### Poisson's ratio, bulk modulus and maximum zone-centre phonon frequency without LO shift of crystals of space group P3m1 that contain selenium, calculated

Calculated values of Poisson's ratio, bulk modulus and maximum zone-centre phonon frequency without LO shift follow for 7 crystals of space group P3m1 that contain selenium. Method: r2SCAN. Program: unnamed code.

| crystal | Poisson's ratio | bulk modulus (GPa) | max. phonon at Γ, no LO shift (cm⁻¹) |
|---|---|---|---|
| ZnBeTeSe | 0.2594 | 61.71 | 500 |
| Zn3TeSeS | 0.2957 | 61.56 | 326 |
| Hg4SeS3 | 0.3835 | 55.81 | 274 |
| MgCd3Se2S2 | 0.3632 | 54.96 | 354 |
| Cd3TeSeS | 0.3593 | 48.83 | 283 |
| Zn3CdTe3Se | 0.3101 | 48.64 | 200 |
| Hg3TeSeS | 0.3694 | 47.41 | 260 |

ZnBeTeSe has the highest maximum zone-centre phonon frequency without LO shift in the table, at 500 cm⁻¹. Zn3CdTe3Se has the lowest, at 200 cm⁻¹. Sorting by maximum zone-centre phonon frequency without LO shift roughly sorts by bulk modulus too. A higher maximum zone-centre phonon frequency without LO shift mostly means a higher bulk modulus.

The trend fails for MgCd3Se2S2 and Zn3TeSeS. Of the two, MgCd3Se2S2 has the higher maximum zone-centre phonon frequency without LO shift, at 354 cm⁻¹ against 326 cm⁻¹. Yet its bulk modulus of 54.96 GPa is lower than the 61.56 GPa of Zn3TeSeS. Zn3TeSeS 326 cm⁻¹, Cd3TeSeS 283 cm⁻¹, Hg3TeSeS 260 cm⁻¹: one element steps down its group, and the maximum zone-centre phonon frequency without LO shift goes down at every step.